The formation energy and electronic permittivity listed here for 8 crystals of space group Pmn2_1 are calculated values (PBE, VASP 6.6.1).

| crystal | formation energy (eV/atom) | electronic relative permittivity |
|---|---|---|
| LiAgF2 | −1.94 | 3.00 |
| MgZnO2 | −2.05 | 3.73 |
| GaHO2 | −1.53 | 3.99 |
| InHO2 | −1.39 | 4.29 |
| Al2SeS | −0.74 | 6.22 |
| Al2PCl | −0.61 | 6.94 |
| Ga2SeS | −0.54 | 7.79 |
| In2SeS | −0.49 | 9.76 |

- The highest electronic permittivity belongs to In2SeS, at 9.76, and the lowest electronic permittivity to LiAgF2, at 3.00.
- Sorting by electronic permittivity roughly sorts by formation energy as well, with higher formation energies mostly among crystals of higher electronic permittivity.
- An exception: MgZnO2 has a higher electronic permittivity than LiAgF2 (3.73 against 3.00), yet its formation energy is lower (−2.05 eV/atom against −1.94 eV/atom).
- Going down the group in Al2SeS 6.22, Ga2SeS 7.79, In2SeS 9.76, each substitution increases the electronic permittivity.